# Mean nearest-neighbour distance, entropy at 298 K and density across crystals of space group P4/mmm

Here we give the mean nearest-neighbour distance, entropy at 298 K and density for 13 crystals of space group P4/mmm. These are calculated values, obtained with LDA in VASP.

<table>
<tr><th>crystal</th><th>mean nearest-neighbour distance (Å)</th><th>entropy at 298 K (J/(K·mol of atoms))</th><th>density (g/cm³)</th></tr>
<tr><td>HfTiH4</td><td>1.930</td><td>11</td><td>8.4</td></tr>
<tr><td>ScAlN2</td><td>2.131</td><td>15</td><td>4.3</td></tr>
<tr><td>NiIrSi4</td><td>2.359</td><td>23</td><td>7.2</td></tr>
<tr><td>MnFe</td><td>2.402</td><td>27</td><td>9.4</td></tr>
<tr><td>IrRu</td><td>2.671</td><td>32</td><td>18.0</td></tr>
<tr><td>Mg4SiGe</td><td>2.717</td><td>27</td><td>2.7</td></tr>
<tr><td>AuPd</td><td>2.786</td><td>39</td><td>16.4</td></tr>
<tr><td>K2HCl</td><td>2.958</td><td>34</td><td>1.8</td></tr>
<tr><td>Ca2TeSe</td><td>3.014</td><td>38</td><td>4.3</td></tr>
<tr><td>K4SeS</td><td>3.155</td><td>41</td><td>2.3</td></tr>
<tr><td>Ba2SeS</td><td>3.193</td><td>42</td><td>4.9</td></tr>
<tr><td>SrCaTe2</td><td>3.197</td><td>43</td><td>4.9</td></tr>
<tr><td>CaLa</td><td>3.557</td><td>52</td><td>4.3</td></tr>
</table>

CaLa has the highest entropy at 298 K in the set, at 52 J/(K·mol of atoms), while the lowest entropy at 298 K belongs to HfTiH4, at 11 J/(K·mol of atoms). On the whole, the larger the mean nearest-neighbour distance, the higher the entropy at 298 K. Compare Mg4SiGe and IrRu. The mean nearest-neighbour distance of Mg4SiGe (2.717 Å) is larger than that of IrRu (2.671 Å), but the entropy at 298 K of Mg4SiGe (27 J/(K·mol of atoms)) is lower than that of IrRu (32 J/(K·mol of atoms)). The 3 crystals that contain calcium have a mean entropy at 298 K of 44 J/(K·mol of atoms), compared with 29 J/(K·mol of atoms) for the rest.